### Crystals of space group Fm-3m that contain platinum and their calculated Young's modulus, lattice parameter a and elastic constant C44

The following table covers 14 crystals of space group Fm-3m that contain platinum. Their Young's modulus, lattice parameter a and elastic constant C44 are not measured values but results of PET-OMat-S calculations that I carried out with UPET.

| crystal | Young's modulus (GPa) | a (Å) | C44 (GPa) |
|---|---|---|---|
| Co7Pt | 239.1 | 7.19 | 135.7 |
| MnNi6Pt | 236.4 | 7.22 | 129.4 |
| NiCu6Pt | 153.9 | 7.32 | 89.1 |
| MnFePt6 | 203.5 | 7.83 | 100.7 |
| LiPt7 | 188.6 | 7.85 | 89.0 |
| CoPt7 | 172.6 | 7.86 | 83.7 |
| Al7Pt | 87.5 | 7.94 | 23.9 |
| AuPt7 | 125.1 | 7.97 | 68.0 |
| CdPt7 | 140.8 | 7.99 | 70.3 |
| Pt7Sb | 90.0 | 8.04 | 43.9 |
| Au7Pt | 46.1 | 8.26 | 25.3 |
| K2PtCl6 | 19.1 | 10.01 | 8.5 |
| Rb2PtCl6 | 18.6 | 10.23 | 8.2 |
| Cs2PtCl6 | 17.0 | 10.58 | 7.5 |

The table shows a general trend of higher elastic constants C44 in crystals with higher Young's moduli. LiPt7 does not fit this tendency: its Young's modulus is higher than that of NiCu6Pt (188.6 GPa against 153.9 GPa), yet its elastic constant C44 is lower (89.0 GPa against 89.1 GPa). Taking the 3 crystals that contain chlorine as a group, I obtain a mean Young's modulus of 18.2 GPa, against 153.1 GPa for all other entries. The series K2PtCl6 19.1 GPa, Rb2PtCl6 18.6 GPa, Cs2PtCl6 17.0 GPa differs in one element only, taken from successive rows of one group. Along it, the Young's modulus falls each time.